**Computed maximum gap near the Fermi level and maximum atomic spin moment across point defects in crystals that contain nitrogen**

For each of 12 point defects in crystals that contain nitrogen, the maximum gap near the Fermi level and maximum atomic spin moment were calculated with revTPSS, using VASP 6.6.1, and are entered in the table. Geometries: taken from a prior relaxation with PBE.

| crystal | crystal structure | defect | max. gap near the Fermi level (eV) | max. spin moment of an atom (μB) |
|---|---|---|---|---|
| Si4SN4O | Cm | Si vacancy (4-fold site), cell of 29 atoms | 3.628 | 0.554 |
| Zr3Ge3N8 | R3 | N vacancy (next to 1 Ge and 2 Zr), cell of 27 atoms | 1.021 | 0.223 |
| Al2GaN3 | P6_3mc | Al vacancy (site 2 of 2), cell of 47 atoms | 1.029 | 0.468 |
| Al2GaInN4 | Cm | 25% Mg | 1.351 | 0.267 |
| TaNbAl2N4O2 | P1 | 25% C | 1.065 | 0.330 |
| Al2InN3 | Cm | Al vacancy (site 2 of 4), cell of 35 atoms | 0.712 | 0.457 |
| Al3InN4 | P-43m | Cd-doped, cell of 32 atoms | 1.968 | 0.117 |
| LiZnN | half-Heusler | N interstitial, cell of 49 atoms | 0.318 | 0.333 |
| AlGaIn2N4 | P3m1 | Ga vacancy, cell of 31 atoms | 0.336 | 0.495 |
| Si3N4 | P6_3/m | Si vacancy, cell of 27 atoms | 3.209 | 0.690 |
| Mg2SiGeN4 | Pc | N vacancy (site 3 of 4), cell of 31 atoms | 1.711 | 0.145 |
| Si5GeN8 | I-4 | B-doped, cell of 28 atoms | 3.467 | 0.072 |

Sorting by maximum gap near the Fermi level does not put the maximum atomic spin moment in any recognisable order. Averaged over the 3 crystals that contain germanium, the maximum atomic spin moment is 0.147 μB. The remaining crystals average 0.412 μB.